For each of 11 point defects in crystals that contain silicon, the maximum atomic spin moment, distance to the site's neighbours and change in volume per atom were calculated using PBEsol as implemented in the unnamed plane-wave code, and the results are collected in the following table.

| crystal | crystal structure | defect | max. spin moment of an atom (μB) | mean distance to neighbours (Å) | change in volume (%) |
|---|---|---|---|---|---|
| NbNiSi | half-Heusler | Mn-doped, cell of 24 atoms | 3.584 | 2.440 | −0.8 |
| Ti3MoSi4 | Pmmm | Fe-doped, −1.5% biaxial strain in the (010) plane, cell of 32 atoms | 1.711 | 2.668 | −1.5 |
| WSi2 | I4/mmm | Fe-doped, cell of 27 atoms | 1.374 | 2.573 | −1.1 |
| Ni4Si3Ge | Pm | Mn-doped, cell of 32 atoms | 0.651 | 2.481 | 0.3 |
| SnSiO4 | Cmmm | 3.12% N | 0.608 | 2.054 | 0.4 |
| SiO2 | P3_221 | 8.33% Li | 0.525 | 1.817 | 7.4 |
| CoSi | CsCl type | 3.12% Zn | 0.500 | 2.475 | 0.6 |
| TiSi2O6 | C222 | 16.7% N | 0.481 | 1.683 | 2.4 |
| SiGe5N8 | Cc | C-doped, cell of 28 atoms | 0.432 | 1.897 | 0.8 |
| HfCoNiSi2 | C2/m | Zn-doped, cell of 30 atoms | 0.132 | 2.341 | 1.1 |
| BaSi2 | Pnma | 3.12% Cl | 0.084 | 3.096 | −0.1 |

As a rule, though not in every case, the change in volume per atom is smaller for crystals whose distance to the site's neighbours is larger. A comparison of Mn-doped Ni4Si3Ge and Mn-doped NbNiSi runs against this tendency. Mn-doped Ni4Si3Ge has the larger distance to the site's neighbours of the two (2.481 Å against 2.440 Å), while its change in volume per atom (0.3 %) is larger than that of Mn-doped NbNiSi (−0.8 %). Across the table, the distance to the site's neighbours is largest for BaSi2 with 3.12% Cl (3.096 Å) and smallest for TiSi2O6 with 16.7% N (1.683 Å).